# Electron affinity and band gap of films that contain selenium

Below are 12 films that contain selenium with their electron affinity and band gap, all computed at the HSE06@PBE level using GPAW. The structures had been relaxed beforehand with PBEsol.

| crystal | crystal structure | film | electron affinity (eV) | band gap (eV) |
|---|---|---|---|---|
| Ge3Sn3Te3SeS2(010) | Cm | 6.2 Å | 3.8 | 0.87 |
| GeSnTeSe(11-20) | R3m | 8.4 Å | 3.8 | 0.96 |
| Sn2PbTe2Se(11-20) | P3m1 | 8.8 Å | 3.7 | 0.98 |
| CdPbSe2(100) | Pmn2_1 | 6.1 Å | 4.0 | 1.33 |
| Bi2Se2O(100) | P4/nmm | 8.1 Å | 4.3 | 1.35 |
| Cd2TeSe(110) | – | 9 Å, Te at the surface | 3.7 | 1.95 |
| ZnCd2Te2Se(11-20) | P3m1 | 6.6 Å | 3.6 | 2.25 |
| CsRbSe(100) | P4/nmm | 5.7 Å | 1.3 | 2.32 |
| Mg2HgTe2Se(100) | Imm2 | 4.5 Å | 3.4 | 2.61 |
| CdPbSeS(11-20) | R3m | 6.1 Å | 2.9 | 2.73 |
| Zn2HgSe3(100) | Imm2 | 4.1 Å | 3.5 | 2.78 |
| Si5Se2O8(001) | – | 9 Å, Se at the surface | 3.7 | 3.53 |

- The largest electron affinity in the table belongs to Bi2Se2O(100) (4.3 eV), the smallest to CsRbSe(100) (1.3 eV).
- On the whole, entries whose electron affinity is larger show a smaller band gap.
- Compare Si5Se2O8(001) and CsRbSe(100): Si5Se2O8(001) has the larger electron affinity, 3.7 eV against 1.3 eV, yet its band gap of 3.53 eV is larger than the 2.32 eV found for CsRbSe(100).
- Here too the tendency fails, for Bi2Se2O(100) and Ge3Sn3Te3SeS2(010). Bi2Se2O(100) has the larger electron affinity (4.3 eV against 3.8 eV), and still its band gap is larger (1.35 eV against 0.87 eV for Ge3Sn3Te3SeS2(010)).